In what follows, 15 crystals that contain nitrogen are compared by their volume per atom and formation energy, all calculated with MACE-MPA-0 in MACE.

```
crystal,structure,volume per atom (Å³),formation energy (eV/atom)
Ti2CrCN2,P3m1,9.1,-1.1480
Ti3V2N5,Immm,9.1,-1.5029
AlB3P2N2,R3m,9.9,-0.5090
Mn2Co2N,Cmmm,10.5,-0.1288
ZrHfCr2C2N2,P3m1,10.5,-0.4492
TaMoN2,P4/mmm,10.7,-0.5265
HfW2CN2,I4/mmm,10.8,-0.4724
Al5InN6,Cm,11.5,-1.1722
Cr3SnN,Pm-3m,11.7,-0.1386
MgCo2CuN,P4/mmm,11.8,0.2016
Y3ScSi6N8O6,Cm,11.8,-2.1539
ZnGeN2,Pna2_1,11.8,-0.2524
WMoN,R3m,11.9,-0.1533
Al5InSbN5,P3m1,13.7,-0.8844
La2PN,P4/mmm,23.2,-1.2184
```

Across the table, the formation energy is highest for MgCo2CuN (0.2016 eV/atom) and lowest for Y3ScSi6N8O6 (−2.1539 eV/atom). Within this set, knowing the formation energy gives no clear indication of the volume per atom.